## A look at the minimum optical phonon frequency, density, static permittivity and maximum zone-centre phonon frequency without LO shift of crystals that contain oxygen

The table below lists the minimum optical phonon frequency, density, static permittivity and maximum zone-centre phonon frequency without LO shift of 8 crystals that contain oxygen. I calculated all values with r2SCAN in the unnamed code.

| crystal | structure | min. optical phonon at Γ (cm⁻¹) | density (g/cm³) | static relative permittivity | max. phonon at Γ, no LO shift (cm⁻¹) |
|---|---|---|---|---|---|
| BaZnSO | Cmcm | 69 | 5.331 | 15.14 | 608.8 |
| Cs3NbO8 | I-42m | 41 | 4.492 | 8.18 | 908.2 |
| Hf2SiGeO8 | I-4m2 | 129 | 7.238 | 13.04 | 987.6 |
| ThHf2O6 | C2/m | 97 | 8.694 | 16.68 | 728.6 |
| Li2SiO3 | Cmc2_1 | 210 | 2.553 | 6.04 | 1036.3 |
| Ca2ZnO3 | P-3m1 | 85 | 4.372 | 22.16 | 534.2 |
| Ba2ZnWO6 | Fm-3m | 120 | 7.672 | 31.85 | 813.4 |
| Na2O | antifluorite | 246 | 2.478 | 6.50 | 298.0 |

I see a general tendency for the density to be higher when the static permittivity is higher. It is a tendency, not a law. The rule does not hold for Ca2ZnO3 compared with Hf2SiGeO8. Its static permittivity is higher (22.16 versus 13.04), but its density is lower (4.372 g/cm³ versus 7.238 g/cm³). The densities range from 2.478 g/cm³ for Na2O up to 8.694 g/cm³ for ThHf2O6.